Table of band gap and density for crystals that contain oxygen

Calculations with revPBE in SIESTA were carried out for 13 crystals that contain oxygen, and the resulting band gap and density are collected below. These results do not show that every crystal listed can be made. Some of them exist only on paper.

```
crystal                    band gap (eV)  density (g/cm³)
Sr3Hf2SnO9 (P-3m1)                  3.78              6.7
ZrHfPb2O6 (P4/mmm)                  2.33              8.8
Sr3Hf2TaO9 (P-3m1)                  0.00              7.4
InCuO (Aem2)                        0.00              5.8
AlBiO3 (P6_3/mmc)                   1.45              6.9
MgWO4 (P2/c)                        3.16              6.5
ZnO (rock salt)                     1.07              6.6
LuAlO3 (P6_3/mmc)                   3.31              7.0
CaCrO4 (I4_1/amd)                   2.33              2.9
Ba3Hf2SnO9 (P-3m1)                  3.70              7.6
Mg2ZnCd3O6 (C2/m)                   0.66              6.3
BaSnO3 (cubic perovskite)           0.00              6.7
LaScO3 (cubic perovskite)           2.88              5.6
```

No consistent tendency linking the band gap to the density is observed in the table.